Table of volume per atom and band gap, crystals that contain selenium

For 9 crystals that contain selenium, the volume per atom and band gap were calculated with LAK in VASP. The values are given below. Mean atomic masses are taken from the formulas, not from the calculations.

```json
[
  {"crystal": "Be2SeS (P-4m2)", "volume per atom (Å³)": 16.1, "band gap (eV)": 3.5, "mean atomic mass (u)": 32.3},
  {"crystal": "CaSe (rock salt)", "volume per atom (Å³)": 26.8, "band gap (eV)": 2.8, "mean atomic mass (u)": 59.5},
  {"crystal": "TiSe (WC type)", "volume per atom (Å³)": 17.6, "band gap (eV)": 0.0, "mean atomic mass (u)": 63.4},
  {"crystal": "Ga2CdSe4 (I-4)", "volume per atom (Å³)": 27.4, "band gap (eV)": 2.1, "mean atomic mass (u)": 81.1},
  {"crystal": "ZnCdSe2 (R3m)", "volume per atom (Å³)": 27.0, "band gap (eV)": 1.4, "mean atomic mass (u)": 83.9},
  {"crystal": "CdSe (zinc blende)", "volume per atom (Å³)": 30.3, "band gap (eV)": 1.2, "mean atomic mass (u)": 95.7},
  {"crystal": "CsLuSeS (P2/m)", "volume per atom (Å³)": 30.6, "band gap (eV)": 2.4, "mean atomic mass (u)": 104.7},
  {"crystal": "Pb4TeSe3 (Pm-3m)", "volume per atom (Å³)": 33.0, "band gap (eV)": 1.0, "mean atomic mass (u)": 149.2},
  {"crystal": "Pb4Te3Se (Pm-3m)", "volume per atom (Å³)": 36.1, "band gap (eV)": 0.8, "mean atomic mass (u)": 161.3}
]
```

The volume per atom ranges from 16.1 Å³ for Be2SeS to 36.1 Å³ for Pb4Te3Se. As a rule, the mean atomic mass rises with the volume per atom in this table. Against the tendency, the mean atomic mass of CaSe is lower than that of TiSe (59.5 u against 63.4 u), although CaSe has the larger volume per atom (26.8 Å³ against 17.6 Å³).